## Table of crystals of space group R-3m that contain tantalum with their computed Fermi velocity and density of states near the Fermi level

What you see in the table are the Fermi velocity and density of states near the Fermi level of 8 crystals of space group R-3m that contain tantalum, calculated with LDA using FLEUR. The geometry of each crystal comes from an earlier relaxation with PBEsol. The mean atomic mass is just the formula's atomic masses averaged, so it is not an output of the calculations.

| crystal | mean atomic mass (u) | mean Fermi velocity (×10⁵ m/s) | DOS within 0.2 eV of the Fermi level (states/eV per atom) |
|---|---|---|---|
| TaRu | 141.01 | 4.32 | 1.18 |
| Ta2SiC | 100.50 | 5.25 | 0.65 |
| TaV | 115.95 | 3.67 | 1.80 |
| ZrTa | 136.09 | 5.09 | 1.39 |
| TaW | 182.39 | 5.07 | 1.12 |
| TaCu | 122.25 | 5.25 | 0.77 |
| TiTa | 114.41 | 4.18 | 1.53 |
| HfTa | 179.72 | 5.03 | 1.39 |

If you replace one element by the one below it in the same group, you might expect a steady trend in Fermi velocity, but TiTa 4.18 ×10⁵ m/s, ZrTa 5.09 ×10⁵ m/s, HfTa 5.03 ×10⁵ m/s shows none. In general, a higher density of states near the Fermi level comes with a lower Fermi velocity in this table, with some exceptions. ZrTa and TaRu go against the trend. ZrTa has the higher density of states near the Fermi level of the two (1.39 states/eV per atom versus 1.18 states/eV per atom), but its Fermi velocity of 5.09 ×10⁵ m/s is higher than the 4.32 ×10⁵ m/s we get for TaRu.